Density of states near the Fermi level and work function for a set of films that contain oxygen

For 7 films that contain oxygen I calculated the density of states near the Fermi level and work function with r2SCAN, running the calculations in VASP. The table lists the results. The structures used here had already been relaxed with PBE.

```
crystal         crystal structure    film  DOS within 0.2 eV of the Fermi level (states/eV per atom)  work function (eV)
HfTa2NbO8(010)               Imm2  10.5 Å                                                      0.362               3.280
CsO2(100)                  I4/mmm   8.9 Å                                                      2.166               3.710
TiWO4(100)                  I-4m2   5.9 Å                                                      0.465               4.523
TaPO(010)                  P2_1/c  11.4 Å                                                      0.271               4.619
TaMoO4(001)                P2_1/c   7.4 Å                                                      0.299               5.029
TiNbO4(010)                  Cmmm   3.4 Å                                                      0.374               5.324
IrWO4(100)                   Cmmm   9.9 Å                                                      0.604               5.733
```

In this table CsO2(100) reaches the highest density of states near the Fermi level, 2.166 states/eV per atom, while TaPO(010) has the lowest density of states near the Fermi level, 0.271 states/eV per atom. The work function and the density of states near the Fermi level do not follow each other in any clear way here. Of the crystals in the table, 3 contain tantalum. Their mean density of states near the Fermi level is 0.311 states/eV per atom, while the others average 0.902 states/eV per atom.